## Calculated maximum shift of a host atom, outward shift of the neighbours and defect formation energy: point defects in crystals that contain selenium

For each of 9 point defects in crystals that contain selenium, the table gives maximum shift of a host atom, outward shift of the neighbours and defect formation energy. These are rev-vdW-DF2 results obtained with VASP.

```json
[
  {"crystal": "TaMoSeS3", "crystal structure": "P3m1", "defect": "Mo-on-S antisite (site 1 of 3), cell of 24 atoms", "max. shift of a host atom (Å)": 0.2, "mean outward shift of neighbours (Å)": -0.157, "defect formation energy (eV)": 4.349},
  {"crystal": "MoSe2", "crystal structure": "P6_3/mmc", "defect": "Mo-on-Se antisite, cell of 24 atoms", "max. shift of a host atom (Å)": 0.1, "mean outward shift of neighbours (Å)": -0.067, "defect formation energy (eV)": 3.889},
  {"crystal": "TaWSe3S", "crystal structure": "P3m1", "defect": "S vacancy, cell of 23 atoms", "max. shift of a host atom (Å)": 0.4, "mean outward shift of neighbours (Å)": 0.200, "defect formation energy (eV)": 3.341},
  {"crystal": "W2TeSe3", "crystal structure": "P3m1", "defect": "W vacancy (site 3 of 4), cell of 35 atoms", "max. shift of a host atom (Å)": 0.2, "mean outward shift of neighbours (Å)": -0.052, "defect formation energy (eV)": 3.209},
  {"crystal": "Ga2SeS", "crystal structure": "R3m", "defect": "Ga-on-S antisite, cell of 28 atoms", "max. shift of a host atom (Å)": 0.2, "mean outward shift of neighbours (Å)": 0.108, "defect formation energy (eV)": 3.191},
  {"crystal": "WSe2", "crystal structure": "P6_3/mmc", "defect": "W vacancy, −4.5% biaxial strain in the (0001) plane, cell of 23 atoms", "max. shift of a host atom (Å)": 0.1, "mean outward shift of neighbours (Å)": -0.097, "defect formation energy (eV)": 2.785},
  {"crystal": "MgIn2Se4", "crystal structure": "R-3m", "defect": "Se vacancy (3-fold site), cell of 27 atoms", "max. shift of a host atom (Å)": 1.0, "mean outward shift of neighbours (Å)": -0.025, "defect formation energy (eV)": 2.239},
  {"crystal": "GeSb2Te2Se2", "crystal structure": "R3m", "defect": "Se vacancy (next to 3 Sb), cell of 27 atoms", "max. shift of a host atom (Å)": 0.2, "mean outward shift of neighbours (Å)": -0.070, "defect formation energy (eV)": 1.515},
  {"crystal": "Mo4TeSe5S2", "crystal structure": "P3m1", "defect": "S-on-Se antisite (site 2 of 5), cell of 36 atoms", "max. shift of a host atom (Å)": 0.0, "mean outward shift of neighbours (Å)": -0.040, "defect formation energy (eV)": -0.533}
]
```

The highest defect formation energy belongs to the Mo-on-S antisite in TaMoSeS3, at 4.349 eV. The lowest belongs to the S-on-Se antisite in Mo4TeSe5S2, at -0.533 eV. Sorting by defect formation energy gives no clear pattern in maximum shift of a host atom. The mean defect formation energy is 1.397 eV among the 3 crystals that contain tellurium and 3.299 eV among the others. Charge state: neutral. Reference for atoms added or removed: the pure elements.